Elastic constant C13 and maximum zone-centre phonon frequency without LO shift calculated for crystals that contain gadolinium

The following table gives the elastic constant C13 and maximum zone-centre phonon frequency without LO shift of 11 crystals that contain gadolinium, as calculated in MACE 0.3.16 with MACE-MPA-0.

| crystal | structure | C13 (GPa) | max. phonon at Γ, no LO shift (cm⁻¹) |
|---|---|---|---|
| SmGd | NiAs type | 18.01 | 76 |
| NaGdGa6 | P4/mmm | 31.17 | 229 |
| GdSeS | P4/nmm | 44.61 | 230 |
| GdGaGe | P-6m2 | 48.80 | 259 |
| LaGdTeO2 | P3m1 | 61.34 | 372 |
| LaGdSi4 | I-4m2 | 65.63 | 403 |
| GdYSi4 | I-4m2 | 74.02 | 414 |
| GdYN2 | P4/mmm | 89.46 | 419 |
| GdScO3 | P3m1 | 92.61 | 532 |
| KGdSn2O6 | P4/mmm | 90.62 | 726 |
| GdB5C | P4mm | 80.35 | 1347 |

The highest elastic constant C13 in the table belongs to GdScO3 (92.61 GPa), and the lowest belongs to SmGd (18.01 GPa). In most cases, a higher maximum zone-centre phonon frequency without LO shift goes together with a higher elastic constant C13. Comparing GdB5C with GdScO3 shows an exception. The maximum zone-centre phonon frequency without LO shift of GdB5C is higher (1347 cm⁻¹ against 532 cm⁻¹), while its elastic constant C13 is lower (80.35 GPa against 92.61 GPa).